### Crystals that contain germanium: calculated Fermi velocity and density of states near the Fermi level

For this part of the work we calculated the Fermi velocity and density of states near the Fermi level of 8 crystals that contain germanium, using LDA as implemented in Quantum ESPRESSO, and the results are collected in the table below. We took the crystal structures as relaxed earlier with rev-vdW-DF2. The column for mean atomic mass is derived from the formulas alone and required no calculation.

| crystal | mean Fermi velocity (×10⁵ m/s) | mean atomic mass (u) | DOS within 0.2 eV of the Fermi level (states/eV per atom) |
|---|---|---|---|
| GeSnPbC (R3m) | 4.997 | 102.6 | 0.2 |
| GeSe2 (CdI2 type) | 3.392 | 76.9 | 0.3 |
| GePbSeC (R3m) | 7.821 | 92.7 | 0.4 |
| SiGe2C (P3m1) | 6.014 | 46.3 | 0.4 |
| SiGe (R-3m) | 11.070 | 50.4 | 0.5 |
| GePb (R-3m) | 9.722 | 139.9 | 0.5 |
| TaGe (R-3m) | 4.931 | 126.8 | 0.7 |
| TiGe (R-3m) | 3.727 | 60.2 | 1.0 |

As far as this table shows, the density of states near the Fermi level and the Fermi velocity vary independently of each other.